For 13 films with (11-20) faces that contain tin, I give the ionisation energy and band gap below. These are calculated values, obtained with PBE as implemented in SIESTA.

| crystal | crystal structure | film | ionisation energy (eV) | band gap (eV) |
|---|---|---|---|---|
| SiSn3(11-20) | R3m | 4.5 Å, H-capped | 4.95 | 1.6 |
| MgSnTeC(11-20) | R3m | 3.9 Å | 4.73 | 1.3 |
| MgSnAs2(11-20) | R3m | 4.3 Å | 5.34 | 1.2 |
| SnPbSeS(11-20) | R3m | 8.5 Å | 4.45 | 1.1 |
| Ge2Sn(11-20) | P-3m1 | 6.4 Å, H-capped | 4.57 | 1.0 |
| SnGeSiC(11-20) | R3m | 3.8 Å | 4.72 | 0.8 |
| Ge3Sn(11-20) | R3m | 8.5 Å, H-capped | 4.43 | 0.8 |
| Si4Ge2SnC3(11-20) | R3m | 3.5 Å | 4.53 | 0.6 |
| Sn5Se3S2(11-20) | R-3m | 6.3 Å | 4.44 | 0.4 |
| SiSnC2(11-20) | R3m | 6.7 Å | 4.80 | 0.4 |
| ZrHfNi2Sn2(11-20) | R3m | 4.3 Å | 3.87 | 0.3 |
| ScTaPd2Sn2(11-20) | R3m | 4.5 Å | 3.98 | 0.2 |
| Ge2SnTe3(11-20) | – | 13 Å, Sn at the surface | 3.92 | 0.2 |

The ionisation energy and the band gap tend to rise together in this table. Compare SiSnC2(11-20) with SnPbSeS(11-20): SiSnC2(11-20) has the higher ionisation energy (4.80 eV versus 4.45 eV), but a band gap (0.4 eV) that is smaller than that of SnPbSeS(11-20) (1.1 eV).